The table we put together listed the defect formation energy and maximum shift of a host atom of 15 point defects in crystals that contain nitrogen, all calculated with PET-OMat-S in UPET.

<table>
<tr><th>crystal</th><th>crystal structure</th><th>defect</th><th>defect formation energy (eV)</th><th>max. shift of a host atom (Å)</th></tr>
<tr><td>AlGaAsN</td><td>P3m1</td><td>N vacancy (next to 1 Al), cell of 35 atoms</td><td>2.06</td><td>0.519</td></tr>
<tr><td>ZnSiN2</td><td>P3m1</td><td>Zn-on-Si antisite, cell of 36 atoms</td><td>1.87</td><td>0.233</td></tr>
<tr><td>AlBN2</td><td>R3m</td><td>Al-on-B antisite, cell of 28 atoms</td><td>-1.30</td><td>0.212</td></tr>
<tr><td>Hf3TiN4</td><td>Pm-3m</td><td>Hf vacancy, cell of 31 atoms</td><td>2.61</td><td>0.086</td></tr>
<tr><td>Si2Ge3SnN8</td><td>R3m</td><td>Sn-on-Si antisite (4-fold site), cell of 28 atoms</td><td>2.18</td><td>0.220</td></tr>
<tr><td>Si5GeN8</td><td>F-43m</td><td>Ge-on-Si antisite (6-fold site), cell of 28 atoms</td><td>2.86</td><td>0.079</td></tr>
<tr><td>Al2Ga4As5N</td><td>Pm</td><td>Al vacancy (next to 1 N), cell of 23 atoms</td><td>3.20</td><td>0.755</td></tr>
<tr><td>Ge2SiN4</td><td>I-42d</td><td>Ge-on-Si antisite, cell of 28 atoms</td><td>2.50</td><td>0.095</td></tr>
<tr><td>NaFeN</td><td>Cmc2_1</td><td>Fe vacancy, −1% biaxial strain in the (10-10) plane, cell of 23 atoms</td><td>1.17</td><td>0.393</td></tr>
<tr><td>Hf2Ti2CN3</td><td>R3m</td><td>N interstitial, cell of 33 atoms</td><td>2.99</td><td>0.211</td></tr>
<tr><td>TaWMo2N4</td><td>P-6m2</td><td>N vacancy (next to 3 Mo and 3 Ta), cell of 31 atoms</td><td>2.98</td><td>0.029</td></tr>
<tr><td>Si4GeSnN8</td><td>R3m</td><td>N vacancy (next to 1 Ge and 3 Si), cell of 27 atoms</td><td>2.99</td><td>0.119</td></tr>
<tr><td>TaNb3N4</td><td>P-6m2</td><td>N vacancy (next to 4 Nb and 2 Ta), cell of 23 atoms</td><td>3.70</td><td>0.026</td></tr>
<tr><td>Zr2HfCN2</td><td>P3m1</td><td>Hf-on-Zr antisite (next to 3 C and 3 N), cell of 24 atoms</td><td>-0.08</td><td>0.033</td></tr>
<tr><td>Ti2N</td><td>P4_2/mnm</td><td>H interstitial, cell of 25 atoms</td><td>-0.22</td><td>0.026</td></tr>
</table>

The maximum shifts of a host atom and defect formation energies in the table did not line up in any clear way. The Al-on-B antisite in AlBN2 and the N interstitial in Hf2Ti2CN3 had nearly the same maximum shift of a host atom, 0.212 Å and 0.211 Å, but clearly different defect formation energies, -1.30 eV and 2.99 eV. Looking down the defect formation energy column, the N vacancy in TaNb3N4 came out on top with 3.70 eV, while the Al-on-B antisite in AlBN2 was at the other end with -1.30 eV.

The defect energies were for neutral defects, with atoms exchanged with the pure elements.